### Point defects in crystals that contain gallium: substitution energy and change in volume per atom

The table below gives the substitution energy and change in volume per atom of 17 point defects in crystals that contain gallium. All values were obtained from PET-OMat-S calculations carried out in UPET 0.3.1.

```
crystal     crystal structure                      defect  substitution energy (eV)  change in volume (%)
AlGaIn2O6                  R3  Hg-doped, cell of 40 atoms                     8.008                  5.69
Al2GaN3                  P3m1  Cd-doped, cell of 24 atoms                     3.730                  3.35
Al3GaSb2P2              P-4m2  Sn-doped, cell of 32 atoms                     1.921                  2.47
YSc2Ga2N5                R-3m  Cd-doped, cell of 30 atoms                     2.066                  2.36
Ga2In2AsN3                R3m  Pb-doped, cell of 32 atoms                     1.855                  1.76
MgGa2SiN4               I-42m  In-doped, cell of 40 atoms                     1.367                  1.69
GaAl3N4                    Pm  Zn-doped, cell of 32 atoms                     3.774                  1.37
AlGa2As3                   Cm  Mg-doped, cell of 24 atoms                     0.547                  1.25
Ga2InN3                  P3m1  Ge-doped, cell of 36 atoms                     0.995                  0.03
LiGa2AgTe4                I-4  Mn-doped, cell of 32 atoms                     0.485                 -0.15
GaIr                CsCl type  Si-doped, cell of 32 atoms                     0.127                 -0.26
Sc4GaPt3                 R-3m  Si-doped, cell of 32 atoms                     0.069                 -0.33
Ga5InAs4P2               P3m1  Zn-doped, cell of 36 atoms                     0.422                 -0.41
AgGaS2                  I-42d  Fe-doped, cell of 32 atoms                     1.242                 -0.48
Al3Ga                    C2/m   B-doped, cell of 36 atoms                     1.752                 -0.50
MnGa2Se4                  I-4  Al-doped, cell of 35 atoms                    -0.714                 -0.56
BaSrAlGa3                P3m1  Na-doped, cell of 24 atoms                     1.275                 -0.97
```

At 8.008 eV, the substitution energy of Hg-doped AlGaIn2O6 is the highest in the set. The lowest value, -0.714 eV, belongs to Al-doped MnGa2Se4. Crystals with a higher substitution energy generally have a larger change in volume per atom as well. This tendency is not without exceptions. Na-doped BaSrAlGa3 has a higher substitution energy than Si-doped GaIr (1.275 eV against 0.127 eV), yet its change in volume per atom is smaller (-0.97 % against -0.26 %). The 7 crystals that contain aluminium have a mean substitution energy of 3.001 eV, compared with 0.791 eV for the remainder. In each case the defect carries no charge, and the energy is referenced to exchange of atoms with the pure elements.